Values of effective hole mass, minimum direct gap and effective electron mass for crystals of three elements

This table covers 8 crystals of three elements. For each it gives effective hole mass, minimum direct gap and effective electron mass, as calculated with rSCAN using GPAW 26.7.0. The geometries come from an earlier relaxation with r2SCAN.

```
crystal,structure,hole mass (mₑ),minimum direct gap (eV),electron mass (mₑ)
TaSbO5,Pmc2_1,1.9,2.796,0.490
KSnSb,P6_3mc,0.3,0.531,0.097
Ga2CdSe4,I-4,0.4,1.925,0.165
Hf3Ge3N8,P-6,1.4,2.039,0.331
Cs3AuTe,P6_3/mmc,2.9,2.278,0.582
YGa5N6,P-3m1,1.0,1.302,0.270
PbZrO3,P4mm,0.6,3.023,0.335
Ag3AsO3,R3c,1.1,2.354,1.012
```

Crystals with a larger minimum direct gap mostly have a larger effective electron mass too. PbZrO3 and Cs3AuTe go against this. The minimum direct gap of PbZrO3 is larger, 3.023 eV against 2.278 eV. Yet its effective electron mass is smaller, 0.335 mₑ against 0.582 mₑ. The minimum direct gap is largest for PbZrO3 (3.023 eV) and smallest for KSnSb (0.531 eV).